### Calculated minimum direct gap, mean nearest-neighbour distance and density of crystals of space group P3m1 that contain oxygen

The values below are minimum direct gap, mean nearest-neighbour distance and density of 11 crystals of space group P3m1 that contain oxygen, computed with r2SCAN as implemented in GPAW 26.7.0.

| crystal | minimum direct gap (eV) | mean nearest-neighbour distance (Å) | density (g/cm³) |
|---|---|---|---|
| La5LuO9 | 4.223 | 2.3818 | 7.07 |
| LuYO3 | 4.810 | 2.2407 | 7.91 |
| LaScO3 | 4.172 | 2.1902 | 5.53 |
| ZrHfSnO6 | 3.674 | 2.1851 | 8.23 |
| YScO3 | 4.516 | 2.1604 | 4.92 |
| LuScO3 | 4.409 | 2.1520 | 7.48 |
| ScInO3 | 2.811 | 2.1139 | 5.87 |
| ZrHfTiPb3O9 | 3.245 | 2.0711 | 8.69 |
| YAlO3 | 3.796 | 1.9509 | 4.46 |
| LiGaO2 | 1.111 | 1.8605 | 4.10 |
| LiAlO2 | 2.757 | 1.7739 | 2.72 |

The minimum direct gap ranges from 1.111 eV for LiGaO2 to 4.810 eV for LuYO3. Where the mean nearest-neighbour distance is larger, the minimum direct gap is usually larger too. Compare La5LuO9 and YScO3: the mean nearest-neighbour distance is 2.3818 Å for La5LuO9 and 2.1604 Å for YScO3, yet the minimum direct gap of La5LuO9, 4.223 eV, is smaller than that of YScO3, 4.516 eV. For the 3 crystals that contain lutetium, the mean minimum direct gap comes to 4.481 eV. The remaining crystals average 3.260 eV.